Summary of minimum direct gap and effective electron mass for crystals that contain tin

Listed are 7 crystals that contain tin with their minimum direct gap and effective electron mass, as calculated by mBJ in VASP 6.6.1. Prior to these calculations, the structures had been relaxed with r2SCAN+rVV10.

| crystal | structure | minimum direct gap (eV) | electron mass (mₑ) |
|---|---|---|---|
| SnSe | Cmcm | 0.71 | 0.2 |
| GeSnTeSe | Pmc2_1 | 0.95 | 0.3 |
| GeSnO2 | P4mm | 2.21 | 0.3 |
| CdSnO2 | P4mm | 1.77 | 0.4 |
| ZnSnO2 | P4mm | 2.73 | 0.6 |
| MgSnO2 | P4mm | 3.08 | 0.6 |
| GeSnPb2F8 | P4mm | 4.33 | 0.8 |

On the whole, the effective electron mass is larger where the minimum direct gap is larger, although the tendency is not strict. One departure from this is found for GeSnO2 compared with CdSnO2. The minimum direct gap is larger for GeSnO2 (2.21 eV against 1.77 eV), but the effective electron mass is smaller (0.3 mₑ against 0.4 mₑ). Of the crystals listed, GeSnPb2F8 has the largest minimum direct gap, at 4.33 eV, and SnSe the smallest, at 0.71 eV.